### Band gaps of crystals of space group Amm2

We calculate the band gaps of 8 crystals of space group Amm2 with HSE03, running the unnamed code, and collect the results in this table. The calculations start from structures already relaxed with PBE. The mean atomic mass does not come from the calculations. It follows directly from the formula.

| crystal | mean atomic mass (u) | band gap (eV) |
|---|---|---|
| BaTiO3 | 46.6 | 3.6 |
| ZrHfTi2S8 | 51.8 | 0.8 |
| MgZr4ZnO10 | 38.4 | 5.7 |
| MgZnGe4O10 | 33.8 | 3.1 |
| ZrHfTi2O8 | 41.1 | 3.6 |
| MgZnSi4O10 | 22.6 | 5.3 |
| MgZnSn4O10 | 45.3 | 2.6 |
| Hg4Sn2TeSeS4 | 114.5 | 0.0 |

Hg4Sn2TeSeS4 shows the smallest band gap (0.0 eV), while MgZr4ZnO10 shows the largest (5.7 eV). The mean atomic mass and the band gap tend to move in opposite directions: a higher mean atomic mass usually comes with a smaller band gap.

BaTiO3 and MgZnGe4O10 run against this tendency: BaTiO3 has the higher mean atomic mass (46.6 u against 33.8 u), yet its band gap is larger (3.6 eV against 3.1 eV). The 4 crystals that contain zinc have a mean band gap of 4.2 eV. The others average 2.0 eV.